This table covers 6 crystals that contain gallium. For each crystal it gives the band gap and effective electron mass. The values come from calculations with r2SCAN+rVV10 in VASP. The crystal structures were relaxed beforehand with PBEsol.

| crystal | structure | band gap (eV) | electron mass (mₑ) |
|---|---|---|---|
| GaInCdTe4 | I-4 | 1.395 | 0.128 |
| ScGa3O6 | P-3m1 | 2.992 | 0.318 |
| Ga2S3 | Cc | 2.336 | 0.263 |
| Ga3AsPN | P2_1 | 1.679 | 0.130 |
| AlGaBi2O6 | R3 | 3.387 | 0.485 |
| Sc2GaInO6 | P-6m2 | 2.953 | 0.421 |

AlGaBi2O6 has the largest band gap, with 3.387 eV. GaInCdTe4 has the smallest, with 1.395 eV. Crystals with a larger effective electron mass mostly have a larger band gap as well.

Not every pair follows the trend. For Sc2GaInO6, the effective electron mass is 0.421 mₑ and the band gap is 2.953 eV. For ScGa3O6, they are 0.318 mₑ and 2.992 eV. So Sc2GaInO6 has the larger effective electron mass but the smaller band gap. Take the 3 crystals that contain oxygen. Their band gaps average 3.111 eV. The remaining crystals average 1.803 eV.